The entries in the table are the ionisation energy, band gap and electron affinity of 8 films that contain tellurium, computed with HSE06+D3(BJ) in VASP. These calculations start from structures relaxed with PBEsol, not with the method used for the properties themselves.

| crystal | crystal structure | film | ionisation energy (eV) | band gap (eV) | electron affinity (eV) |
|---|---|---|---|---|---|
| SrTe(110) | rock salt | 4.7 Å | 5.1 | 2.98 | 2.1 |
| Mg4TeSe3(010) | Cm | 10.8 Å | 6.6 | 3.49 | 3.1 |
| HgCdTe2(11-20) | P3m1 | 9.2 Å | 5.7 | 1.89 | 3.8 |
| BiSbTe2S(010) | Cm | 8.4 Å | 5.0 | 0.99 | 4.0 |
| CdHgTeSe(11-20) | R3m | 6.7 Å | 5.7 | 1.69 | 4.0 |
| LiInTe2(11-20) | P3m1 | 9.0 Å | 6.1 | 1.87 | 4.2 |
| CdHg2Te3(010) | Imm2 | 20.7 Å | 5.4 | 0.99 | 4.4 |
| TeS2(10-11) | – | 10 Å, S at the surface | 5.8 | 0.75 | 5.1 |

The largest electron affinity in the table belongs to TeS2(10-11) (5.1 eV), the smallest to SrTe(110) (2.1 eV). There is a general tendency in the table for the band gap to be smaller when the electron affinity is larger. The trend does not hold for LiInTe2(11-20) and BiSbTe2S(010). With 4.2 eV, LiInTe2(11-20) has the larger electron affinity (against 4.0 eV for BiSbTe2S(010)), but its band gap is larger: 1.87 eV against 0.99 eV.